**Calculated density, volume per atom and density of states near the Fermi level of crystals of four elements**

This report covers 8 crystals of four elements. Their density, volume per atom and density of states near the Fermi level were obtained from PBE calculations carried out in SIESTA 5.4.2 and are given in the following table. Unlike the other columns, the mean atomic mass was not calculated but derived from the formula.

| crystal | structure | density (g/cm³) | volume per atom (Å³) | DOS within 0.2 eV of the Fermi level (states/eV per atom) | mean atomic mass (u) |
|---|---|---|---|---|---|
| YSc2InAs4 | I4/mmm | 5.38 | 22.89 | 0.178 | 74 |
| LiLaSnP2 | Pmmm | 5.00 | 21.68 | 0.303 | 65 |
| GaIn4As2N3 | R3m | 5.88 | 20.34 | 0.167 | 72 |
| CdAu2Pt2Ge | P-6m2 | 15.27 | 17.57 | 0.391 | 162 |
| AlGa3As2N2 | Cm | 4.90 | 17.55 | 0.145 | 52 |
| TaVMoSi6 | P2 | 6.66 | 13.75 | 0.408 | 55 |
| Sr2IrSnO6 | P4/mmm | 7.18 | 13.47 | 0.413 | 58 |
| CoNiSiGe | P2_1 | 7.53 | 12.04 | 0.481 | 55 |

On the whole, volume per atom and density of states near the Fermi level move in opposite directions across the table, although individual crystals depart from this. This does not hold for LiLaSnP2 and AlGa3As2N2. The volume per atom is 21.68 Å³ for LiLaSnP2 and 17.55 Å³ for AlGa3As2N2, while the density of states near the Fermi level is 0.303 states/eV per atom and 0.145 states/eV per atom, so the density of states near the Fermi level of LiLaSnP2 is higher.

Volumes obtained with PBE are usually slightly larger than measured ones, so the densities are slightly too low.